Results for point defects in crystals that contain platinum: change in volume per atom and distance to the site's neighbours

Each of the 11 point defects in crystals that contain platinum in the table has been treated with HSE06 in the unnamed plane-wave code, and the change in volume per atom and distance to the site's neighbours given there are the results of these calculations.

```
crystal        crystal structure                      defect  change in volume (%)  mean distance to neighbours (Å)
MnPt3                 Cu3Au type                      25% Co                  -0.5                             2.76
Ti2Al2Cu2PtIr              P-4m2  Si-doped, cell of 32 atoms                  -0.5                             2.61
AlCuPt2                   P4/mmm                      25% Si                  -0.4                             2.69
Pt3Sn4                      R-3m                    6.25% Pb                   0.8                             2.94
PtSi                        Pnma                    6.25% Cu                  -0.6                             2.63
AlPt                       P2_13  Co-doped, cell of 64 atoms                  -0.5                             2.55
GaPt5P                    P4/mmm  Pb-doped, cell of 28 atoms                   2.1                             2.87
TiPt3                 Cu3Au type  Sc-doped, cell of 32 atoms                   0.5                             2.81
In2Pt               antifluorite  Hg-doped, cell of 24 atoms                   0.1                             2.82
ScInPdPt                   F-43m  Cd-doped, cell of 32 atoms                  -0.1                             2.85
TiPt8                     I4/mmm                    4.17% Au                   0.6                             2.80
```

Broadly speaking, distance to the site's neighbours and change in volume per atom move together: the crystals whose distance to the site's neighbours is larger mostly show a larger change in volume per atom. Counter to this trend, the distance to the site's neighbours of Cd-doped ScInPdPt (2.85 Å) is larger than that of TiPt8 with 4.17% Au (2.80 Å), and yet the change in volume per atom of Cd-doped ScInPdPt (-0.1 %) is smaller than that of TiPt8 with 4.17% Au (0.6 %). Averaged over the 3 crystals that contain aluminium, the change in volume per atom is -0.5 %, whereas the others average 0.4 %. Within this set, Pb-doped GaPt5P shows the largest change in volume per atom and PtSi with 6.25% Cu the smallest.